Computed band gaps for crystals with the fluorite structure

The following table gives band gaps for 11 crystals with the fluorite structure. The values were obtained with PBE, as implemented in VASP. Before these calculations, all structures had been relaxed with PBEsol. The mean atomic mass is derived from the composition and does not depend on the calculations.

| crystal | band gap (eV) | mean atomic mass (u) |
|---|---|---|
| SrF2 | 7.04 | 41.87 |
| RuSi2 | 0.00 | 52.41 |
| TiBr2 | 0.92 | 69.22 |
| CeO2 | 1.95 | 57.37 |
| CaF2 | 7.42 | 26.02 |
| TiCl2 | 1.04 | 39.59 |
| NiSi2 | 0.00 | 38.29 |
| CaCl2 | 4.85 | 36.99 |
| TiF2 | 0.54 | 28.62 |
| CoSi2 | 0.00 | 38.37 |
| HfO2 | 3.84 | 70.16 |

A plot of the band gap against the mean atomic mass would show no clear trend for this set. Averaged over the 3 crystals that contain silicon, the band gap is 0.00 eV, compared with 3.45 eV for the rest.